The table lists the formation energy, mean nearest-neighbour distance and density of 13 crystals of space group Amm2 that contain sulfur, which we calculate with MACE-MPA-0 in MACE 0.3.16. We compute the mean atomic mass from the formula rather than from the simulations.

| crystal | formation energy (eV/atom) | mean atomic mass (u) | mean nearest-neighbour distance (Å) | density (g/cm³) |
|---|---|---|---|---|
| Ga2In6Te7S | -0.3336 | 110 | 2.879 | 5.689 |
| Al2In6Te7S | -0.3705 | 104 | 2.868 | 5.388 |
| SrHf2PbS6 | -1.4095 | 84 | 2.592 | 5.887 |
| ScBi3S2O4 | -1.5261 | 80 | 2.367 | 7.738 |
| NaLaHf2S6 | -1.5385 | 71 | 2.576 | 4.813 |
| Ga4TeSeS2 | -0.3995 | 69 | 2.557 | 4.641 |
| ZrTiSe3S | -1.1247 | 68 | 2.525 | 4.684 |
| AlGaIn6S8 | -0.5647 | 65 | 2.512 | 4.016 |
| MgCdSn2S4 | -0.6095 | 63 | 2.558 | 3.533 |
| Zn4TeS3 | -0.6747 | 61 | 2.402 | 4.488 |
| Mg2ZnCdSeS3 | -1.0108 | 50 | 2.468 | 3.464 |
| Mg3ZnTeS3 | -1.1220 | 45 | 2.466 | 3.014 |
| NaLaTi2S6 | -1.3765 | 45 | 2.438 | 3.438 |

In most cases a higher density comes with a higher mean atomic mass. A comparison of ScBi3S2O4 and Ga2In6Te7S runs against this tendency. ScBi3S2O4 has the higher density of the two (7.738 g/cm³ against 5.689 g/cm³), while its mean atomic mass (80 u) is lower than that of Ga2In6Te7S (110 u). Density is mean atomic mass over volume per atom. The atoms of Ga2In6Te7S are heavier than those of ScBi3S2O4, but they also take up more room, 32.0 Å³ against 17.2 Å³. This larger volume makes Ga2In6Te7S the less dense crystal.